Mean nearest-neighbour distance and formation energy in crystals of four elements, calculated values

Below are 10 crystals of four elements. The columns give their mean nearest-neighbour distance and formation energy. These values come from PBEsol calculations in VASP. Unlike the other values, the mean atomic mass is not computed. It comes from the formula alone.

```
crystal             mean nearest-neighbour distance (Å)  formation energy (eV/atom)  mean atomic mass (u)
W2SiGeO8 (C2/m)                                    1.84                       -2.07                 49.70
LiLa4GaO8 (C2/m)                                   2.13                       -3.09                 54.31
Sr3Hf2TiO9 (P-3m1)                                 2.16                       -3.41                 54.11
Y6ScAlN8 (R-3m)                                    2.35                       -1.75                 44.84
AlGa7Sb2P6 (Pm)                                    2.39                       -0.28                 59.03
CsMg4AsN2 (P4/mmm)                                 2.40                       -0.45                 41.63
HfCoPtSi2 (I-4m2)                                  2.42                       -0.82                 97.73
BaIn2AgIr (I4mm)                                   2.85                       -0.22                133.41
Ba6AsPN2 (Fm-3m)                                   2.88                       -0.76                 95.79
GeSb2Te3Se (R3m)                                   2.92                       -0.02                111.13
```

The formation energy mostly grows with the mean nearest-neighbour distance. A few crystals may break this pattern. Compare Sr3Hf2TiO9 with W2SiGeO8. The mean nearest-neighbour distance is larger for Sr3Hf2TiO9, at 2.16 Å against 1.84 Å. The formation energy of Sr3Hf2TiO9, -3.41 eV/atom, is nevertheless lower than that of W2SiGeO8, -2.07 eV/atom. HfCoPtSi2 and AlGa7Sb2P6 are also an exception. HfCoPtSi2 has the larger mean nearest-neighbour distance, with 2.42 Å against 2.39 Å. Yet its formation energy is lower, with -0.82 eV/atom against -0.28 eV/atom. GeSb2Te3Se has the largest mean nearest-neighbour distance in the table, at 2.92 Å. W2SiGeO8 has the smallest, at 1.84 Å.